Table of distance to the site's neighbours and change in volume per atom for point defects in crystals that contain mercury

9 point defects in crystals that contain mercury listed. Their distance to the site's neighbours and change in volume per atom were calculated with PBEsol, run in VASP.

```
crystal     crystal structure                                         defect  mean distance to neighbours (Å)  change in volume (%)
Mg2ZnHgO4                Pmmm  25% Sb, +1% biaxial strain in the (100) plane                            2.383                   5.5
Zn2Hg2SeS3               P3m1                     Cl-doped, cell of 32 atoms                            2.834                   2.7
Hg2SeS                   P3m1                      I-doped, cell of 36 atoms                            3.030                   2.1
HgCdTe2                   R3m                                         25% In                            2.871                   2.1
HgTe              zinc blende                     Zr-doped, cell of 32 atoms                            2.783                   0.9
ZnHgTeSe                  R3m                     In-doped, cell of 28 atoms                            2.698                   0.8
MgHgTeSe                  R3m                     In-doped, cell of 28 atoms                            2.732                   0.8
Cd2Hg5Te7                 R3m                                       6.67% In                            2.845                   0.7
HgS                    P6_3mc                                       16.7% Ga                            2.433                  -1.9
```

The change in volume per atom of Mg2ZnHgO4 with 25% Sb is the largest here, 5.5 %. That of HgS with 16.7% Ga is the smallest, -1.9 %. Sorting by distance to the site's neighbours says little about change in volume per atom here. 3 crystals contain zinc. Their mean change in volume per atom is 3.0 %. The others average 0.8 %.